### Poisson's ratio, bulk modulus and formation energy of crystals of space group Cm

The table below gives Poisson's ratio, bulk modulus and formation energy for 11 crystals of space group Cm. All values were obtained from MACE-MPA-0+D3(BJ) calculations carried out in MACE.

| crystal | Poisson's ratio | bulk modulus (GPa) | formation energy (eV/atom) |
|---|---|---|---|
| GeSnBi4Te8 | 0.32 | 40.26 | -0.2326 |
| BiSb3Te4Se2 | 0.28 | 33.78 | -0.2410 |
| Al3In3SbAs2P3 | 0.32 | 72.68 | -0.2740 |
| Ga5InTe5Se | 0.26 | 27.74 | -0.3405 |
| Al3Ga2InAs5P | 0.31 | 79.89 | -0.3599 |
| Ga6Se5S | 0.26 | 37.55 | -0.6231 |
| W3Se5S | 0.23 | 67.06 | -0.6452 |
| Zr3Hf3S2N6O | 0.32 | 168.07 | -1.8808 |
| ScGa2InO6 | 0.40 | 111.46 | -2.3394 |
| GdGa3O6 | 0.35 | 127.77 | -2.4122 |
| TaNbAl2O8 | 0.31 | 172.85 | -3.0413 |

Crystals with a higher bulk modulus tend to have a lower formation energy, although the trend is not strict. An example that departs from the trend is GeSnBi4Te8. Its bulk modulus of 40.26 GPa lies above the 27.74 GPa of Ga5InTe5Se, yet its formation energy is higher: -0.2326 eV/atom against -0.3405 eV/atom. A mean bulk modulus of 145.04 GPa is found for the 4 crystals that contain oxygen, compared with 51.28 GPa for the rest. The bulk modulus ranges from 27.74 GPa for Ga5InTe5Se to 172.85 GPa for TaNbAl2O8.